The table below lists the outward shift of the neighbours and defect formation energy of 9 point defects in crystals that contain indium, calculated with PBE in VASP.

| crystal | crystal structure | defect | mean outward shift of neighbours (Å) | defect formation energy (eV) |
|---|---|---|---|---|
| GaInP2 | P-4m2 | P-on-Ga antisite, cell of 32 atoms | 0.02 | 2.524 |
| GaIn3As3P | R3m | In-on-P antisite, cell of 32 atoms | 0.16 | 1.592 |
| GaInSb2 | P-4m2 | Sb-on-In antisite, cell of 32 atoms | 0.12 | 1.342 |
| GaIn3N4 | P3m1 | N vacancy (site 2 of 4), cell of 31 atoms | -0.06 | 1.211 |
| La3Sc2InN6 | P3m1 | N vacancy (site 1 of 6), cell of 35 atoms | 0.19 | 0.885 |
| AlInSbAs | R3m | Sb-on-As antisite, cell of 28 atoms | 0.14 | 0.451 |
| Ga2In3Sb2As3 | R3m | In-on-Ga antisite (next to 1 As and 3 Sb), cell of 30 atoms | 0.13 | 0.227 |
| In2SbP | P3m1 | Sb-on-P antisite, cell of 36 atoms | 0.20 | 0.078 |
| GaInO3 | R32 | Ga-on-In antisite, cell of 40 atoms | -0.12 | -0.602 |

Sorting the crystals by defect formation energy does not bring out any consistent trend in the outward shift of the neighbours. The largest outward shift of the neighbours in the table belongs to the Sb-on-P antisite in In2SbP (0.20 Å), the smallest to the Ga-on-In antisite in GaInO3 (-0.12 Å). The defects are neutral, and each energy is referenced to the pure elements as the source or sink of the exchanged atoms.